We calculated the band gaps of 13 crystals of space group P2_1/c with PBE, using CP2K, and collect the results here. The mean atomic mass is included for reference and follows from the formula, not from any calculation.

| crystal | mean atomic mass (u) | band gap (eV) |
|---|---|---|
| SiP2O7 | 20.20 | 4.7 |
| Rb2SrCaBr6 | 77.81 | 4.4 |
| La2ScInO6 | 53.36 | 4.0 |
| Y2ZrZnO6 | 43.04 | 2.8 |
| KAs2HO6 | 28.59 | 2.6 |
| RuP4 | 44.99 | 0.8 |
| ZnP2 | 42.44 | 0.7 |
| NaSb | 72.38 | 0.3 |
| NiPdGe2 | 77.59 | 0.0 |
| HfTaO4 | 70.57 | 0.0 |
| PdBi | 157.70 | 0.0 |
| VO2 | 27.65 | 0.0 |
| CuF2 | 33.85 | 0.0 |

The crystals Y2ZrZnO6 and ZnP2 have nearly the same mean atomic mass, 43.04 u and 42.44 u, but clearly different values of band gap, 2.8 eV and 0.7 eV. Across the table, the band gap does not follow the mean atomic mass in any obvious way.